### A table of crystals of the Cu3Au type with their degree of spin polarisation near the Fermi level, net spin moment per atom and Fermi velocity

For 7 crystals of the Cu3Au type, the table gives the degree of spin polarisation near the Fermi level, net spin moment per atom and Fermi velocity. These are calculated values, obtained with PBEsol in FLEUR MaX-R8.1. The crystal structures used here had been relaxed beforehand with PBE.

| crystal | degree of spin polarisation (%) | net moment per atom (μB) | mean Fermi velocity (×10⁵ m/s) |
|---|---|---|---|
| MnPt3 | 24.7 | 1.1 | 3.9 |
| MnZn3 | 27.9 | 0.6 | 4.8 |
| TiCo3 | 71.5 | 0.7 | 2.3 |
| Co3Pd | 75.7 | 1.4 | 2.9 |
| Co3Ag | 75.8 | 1.3 | 2.9 |
| Ni3Pd | 78.3 | 0.6 | 2.5 |
| VPd3 | 89.2 | 0.3 | 2.2 |

As a rule of thumb, a higher Fermi velocity goes with a lower degree of spin polarisation near the Fermi level in this table, with some exceptions. Co3Ag and TiCo3 go against this. Although Co3Ag has the higher Fermi velocity of the two (2.9 ×10⁵ m/s and 2.3 ×10⁵ m/s), its degree of spin polarisation near the Fermi level of 75.8 % is higher than the 71.5 % of TiCo3.